Crystals of three elements: calculated mean nearest-neighbour distance and density

We calculated the mean nearest-neighbour distance and density of 9 crystals of three elements with SevenNet-0 in SevenNet. The results are collected in the table. The mean atomic mass is not a calculated result but follows directly from the formula.

| crystal | mean nearest-neighbour distance (Å) | mean atomic mass (u) | density (g/cm³) |
|---|---|---|---|
| HoPtBi (P4_2/mmc) | 2.94 | 189.7 | 12.2 |
| Sc4CdPb (P-6m2) | 3.01 | 83.2 | 5.9 |
| AlCoRu2 (P-3m1) | 2.53 | 72.0 | 9.2 |
| LuSc7Te (P-6) | 3.08 | 68.6 | 4.6 |
| Ga3As2P (Cm) | 2.42 | 65.0 | 4.8 |
| LaCrO3 (P6_3/mmc) | 2.09 | 47.8 | 5.4 |
| Mg5Cd3S8 (P-4) | 2.48 | 44.7 | 3.1 |
| SiGeO4 (C2) | 1.68 | 27.5 | 2.8 |
| TiSiO4 (I-4) | 1.66 | 23.3 | 1.9 |

HoPtBi shows the highest density in the table, 12.2 g/cm³, while TiSiO4 shows the lowest, 1.9 g/cm³. As a tendency, the mean atomic mass is higher for the crystals with a higher density. The tendency fails for LaCrO3 and LuSc7Te. Although LaCrO3 has the higher density, 5.4 g/cm³ against 4.6 g/cm³, its mean atomic mass of 47.8 u is lower than the 68.6 u of LuSc7Te. Although its atoms are heavier, LuSc7Te is less dense than LaCrO3 because they take up more room, with a volume per atom of 24.976 Å³ against 14.643 Å³. The mean density is 3.4 g/cm³ for the 3 crystals that contain oxygen and 6.6 g/cm³ for all others.